For 8 crystals of the CsCl type that contain zinc, the lattice parameter a, elastic constant C44 and density were calculated in UPET with PET-OMAD-S. The results are tabulated here. The mean atomic mass is not a calculated result. It follows from the formula.

```
crystal  a (Å)  C44 (GPa)  density (g/cm³)  mean atomic mass (u)
BaZn     3.997         18             5.27                   101
LaZn     3.677         30             6.82                   102
YZn      3.521         43             5.87                    77
LuZn     3.426         50             9.93                   120
ZnAu     3.126         51            14.27                   131
ScZn     3.300         64             5.10                    55
ZrZn     3.291         66             7.29                    78
ZnCu     2.909         92             8.70                    64
```

A larger lattice parameter a mostly goes with a lower elastic constant C44 in this table. Compare ScZn and ZnAu: lattice parameter a 3.300 Å against 3.126 Å, elastic constant C44 64 GPa against 51 GPa. Despite the larger lattice parameter a, ScZn has the higher elastic constant C44. ZnCu has the highest elastic constant C44 in the table (92 GPa), and BaZn has the lowest elastic constant C44 (18 GPa). Down the group, in the series ScZn 64 GPa, YZn 43 GPa, LaZn 30 GPa, the elastic constant C44 decreases step by step.